## Point defects in crystals that contain boron: density of states near the Fermi level and distance to the site's neighbours

I calculated the density of states near the Fermi level and distance to the site's neighbours of 18 point defects in crystals that contain boron with PBEsol, using the unnamed code, and put the results in the table below.

| crystal | crystal structure | defect | DOS within 0.4 eV of the Fermi level (states/eV per atom) | mean distance to neighbours (Å) |
|---|---|---|---|---|
| B7P2N5 | R3m | 16.7% Te | 0.097 | 2.206 |
| WB4 | Immm | Ta-doped, +1.5% biaxial strain in the (001) plane, cell of 30 atoms | 0.136 | 2.309 |
| ZrB2 | P6/mmm | V-doped, cell of 24 atoms | 0.178 | 2.463 |
| AlMoB | Cmcm | 5.56% W | 0.223 | 2.343 |
| Hf3Ta3BC5 | Cm | 16.7% Ti | 0.254 | 2.232 |
| NaPt3B | P6/mmm | Ga-doped, cell of 30 atoms | 0.260 | 2.387 |
| ThTiB4 | Cmmm | 6.25% C | 0.281 | 1.845 |
| CaB3C3 | R3m | Y-doped, cell of 28 atoms | 0.281 | 2.725 |
| Ta3V3B4 | P2/m | 12.5% N | 0.334 | 2.158 |
| ThWB4 | Cmmm | Fe-doped, cell of 24 atoms | 0.355 | 2.407 |
| ThIr3B2 | P6/mmm | Pd-doped, cell of 36 atoms | 0.373 | 2.272 |
| MoB2 | P6_3/mmc | 12.5% C | 0.389 | 1.701 |
| VB2 | P6/mmm | Ta-doped, cell of 24 atoms | 0.393 | 2.333 |
| CoMo3B3 | Cmcm | Mn-doped, cell of 42 atoms | 0.504 | 2.072 |
| TiB | Pnma | Mg-doped, cell of 32 atoms | 0.519 | 2.422 |
| Fe2B | I4/mcm | N-doped, cell of 24 atoms | 0.855 | 2.141 |
| Fe5SiB2 | I4/mcm | Ga-doped, cell of 32 atoms | 0.900 | 2.415 |
| CoNiB | Ima2 | 12.5% Mn | 0.959 | 2.452 |

The density of states near the Fermi level tells you little about the distance to the site's neighbours in this table. I don't see a consistent pattern. I get the largest distance to the site's neighbours for Y-doped CaB3C3, 2.725 Å, and the smallest distance to the site's neighbours for MoB2 with 12.5% C, 1.701 Å. I get a mean distance to the site's neighbours of 2.039 Å for the 3 crystals that contain molybdenum and 2.318 Å for all others.